## Calculated surface energy and mean nearest-neighbour distance of films with (110) faces

The table below gives the surface energy and mean nearest-neighbour distance of 21 films with (110) faces, all calculated with SevenNet-l3i5 in SevenNet 0.13.0.

| crystal | crystal structure | film | surface energy (J/m²) | mean nearest-neighbour distance (Å) |
|---|---|---|---|---|
| Sr(110) | bcc | 9.9 Å | 0.14 | 3.96 |
| LaTe(110) | rock salt | 11.3 Å | 0.56 | 3.19 |
| TlBi(110) | zinc blende | 7.4 Å | 0.17 | 3.00 |
| MnAu2(110) | I4/mmm | 4.7 Å | 0.78 | 2.79 |
| ZrRu(110) | CsCl type | 11.4 Å | 1.86 | 2.78 |
| LiGaAg2(110) | Heusler | 9.0 Å | 0.65 | 2.75 |
| LaPtGe(110) | I4_1md | 7.6 Å | 0.90 | 2.69 |
| ZrAlCu2(110) | Heusler | 6.6 Å | 1.55 | 2.64 |
| Al2Au(110) | antifluorite | 8.6 Å | 0.98 | 2.60 |
| ScRu(110) | CsCl type | 4.5 Å | 1.43 | 2.52 |
| HfTiSi4(110) | F222 | 4.2 Å | 1.91 | 2.49 |
| AlNi(110) | CsCl type | 6.0 Å | 1.52 | 2.47 |
| FeNi(110) | P4/mmm | 3.4 Å | 1.57 | 2.42 |
| Cs2YAgF6(110) | Fm-3m | 13.3 Å | 0.23 | 2.40 |
| NiCu2(110) | fluorite | 7.5 Å | 1.23 | 2.37 |
| Zr4TaC5(110) | I4/mmm | 6.9 Å | 1.75 | 2.26 |
| ZrN(110) | rock salt | 9.7 Å | 2.24 | 2.24 |
| ZnO(110) | rock salt | 10.7 Å | 1.37 | 2.09 |
| TiC(110) | zinc blende | 8.3 Å | 1.77 | 2.00 |
| AlN(110) | rock salt | 7.2 Å | 3.14 | 1.97 |
| BN(110) | zinc blende | 5.1 Å | 2.15 | 1.48 |

On the whole, crystals with a higher surface energy have a smaller mean nearest-neighbour distance, though not without exceptions. The trend breaks down for ZrRu(110) and Cs2YAgF6(110). Although ZrRu(110) has the higher surface energy of the two (1.86 J/m² and 0.23 J/m²), its mean nearest-neighbour distance is larger than that of Cs2YAgF6(110) (2.78 Å and 2.40 Å). HfTiSi4(110) is another exception: its surface energy is higher than that of ZnO(110) (1.91 J/m² against 1.37 J/m²), yet its mean nearest-neighbour distance is larger (2.49 Å against 2.09 Å). The surface energy is highest for AlN(110), at 3.14 J/m², and lowest for Sr(110), at 0.14 J/m².